### Mean nearest-neighbour distance and surface energy for films that contain titanium

Covered here: 7 films that contain titanium, each with its mean nearest-neighbour distance and surface energy as calculated by r2SCAN+SOC in the unnamed code.

| crystal | crystal structure | film | mean nearest-neighbour distance (Å) | surface energy (J/m²) |
|---|---|---|---|---|
| Sr2TiO4(100) | I4/mmm | 3.9 Å | 2.048 | 0.95 |
| TiRu2Si(110) | Heusler | 10.5 Å | 2.536 | 2.70 |
| Ti3Sn(10-11) | P6_3/mmc | 3.4 Å | 2.645 | 1.94 |
| Hf2TiCN2(001) | I4/mmm | 20.6 Å | 2.189 | 1.15 |
| TiMo8(110) | I4/mmm | 13.3 Å | 2.675 | 3.00 |
| HfTi4N4(001) | I4/m | 8.4 Å | 2.049 | 1.62 |
| TiMo(010) | Cmmm | 4.7 Å | 2.632 | 2.42 |

Sorting by mean nearest-neighbour distance shows a tendency: the larger the mean nearest-neighbour distance, the higher the surface energy, with some departures. Consider Ti3Sn(10-11) and TiRu2Si(110). Although the mean nearest-neighbour distance of Ti3Sn(10-11) is larger (2.645 Å against 2.536 Å), its surface energy is lower: 1.94 J/m² against 2.70 J/m².